Comparing minimum direct gap, effective electron mass and volume per atom across crystals that contain hydrogen

Here we look at 14 crystals that contain hydrogen. Their minimum direct gap, effective electron mass and volume per atom were calculated with PBEsol, using VASP, and are given in the table.

\begin{tabular}{lrrr}
\hline
crystal & minimum direct gap (eV) & electron mass (mₑ) & volume per atom (Å³) \\
\hline
Li2HIO (Pnma) & 4.375 & 0.40 & 18.657 \\
CaGeH2O4 (I-42d) & 4.302 & 0.43 & 10.153 \\
K3ZnH5 (I4/mcm) & 3.564 & 0.62 & 16.765 \\
SrCaOsH6 (F-43m) & 2.507 & 0.70 & 11.108 \\
Sr2OsH6 (Fm-3m) & 2.414 & 0.73 & 11.971 \\
LaH2F (P6/mmm) & 2.323 & 1.60 & 17.091 \\
KYMgH6 (P3m1) & 2.202 & 0.54 & 10.368 \\
NaSb3H2O9 (P-1) & 1.706 & 0.40 & 13.103 \\
InHO2 (Pa-3) & 1.699 & 0.20 & 9.438 \\
KLuZnH6 (P3m1) & 1.381 & 0.39 & 9.814 \\
Sr3ReH7 (P6\_3/mmc) & 0.902 & 0.96 & 15.013 \\
MnHO2 (P2\_1/c) & 0.867 & 1.53 & 8.121 \\
MgFePbH6 (F-43m) & 0.572 & 0.77 & 9.103 \\
HgGeH2O4 (Pmc2\_1) & 0.413 & 0.23 & 9.658 \\
\hline
\end{tabular}

Of all the crystals in the table, Li2HIO has the largest minimum direct gap (4.375 eV) and HgGeH2O4 the smallest (0.413 eV). Most of the time, the crystals whose volume per atom is larger are also the ones whose minimum direct gap is larger. This does not hold for Sr3ReH7 and CaGeH2O4, though: the volume per atom of Sr3ReH7 is larger (15.013 Å³ compared with 10.153 Å³), yet its minimum direct gap is smaller than that of CaGeH2O4 (0.902 eV compared with 4.302 eV).